### Films with (010) faces: work function and density of states near the Fermi level

Each row is one of 10 films with (010) faces. The columns give work function and density of states near the Fermi level. Every value was calculated with vdW-DF-C09, using SIESTA. These calculations start from structures relaxed with PBE.

| crystal | crystal structure | film | work function (eV) | DOS within 0.2 eV of the Fermi level (states/eV per atom) |
|---|---|---|---|---|
| ZrGa2(010) | Cmmm | 19.5 Å | 3.8 | 0.367 |
| Al2CoCu(010) | Pmc2_1 | 15.3 Å | 4.4 | 0.495 |
| CuAsS(010) | Pnma | 7.7 Å | 5.2 | 0.317 |
| TiSiGe(010) | Imm2 | 8.7 Å | 4.2 | 0.438 |
| Zr2HfTiN2(010) | Amm2 | 15.4 Å | 2.8 | 0.739 |
| CoReP(010) | Pnma | 7.6 Å | 5.1 | 0.937 |
| HgPd2Pt(010) | C2/m | 5.8 Å | 4.6 | 1.239 |
| TiTaO4(010) | Cmmm | 13.6 Å | 4.4 | 0.432 |
| HfVSi4(010) | Amm2 | 7.1 Å | 4.4 | 0.427 |
| FeHSe2(010) | Pnnm | 5.9 Å | 4.9 | 0.926 |

The density of states near the Fermi level spans from 0.317 states/eV per atom for CuAsS(010) to 1.239 states/eV per atom for HgPd2Pt(010). There is no clear pattern between the work function and the density of states near the Fermi level in this data.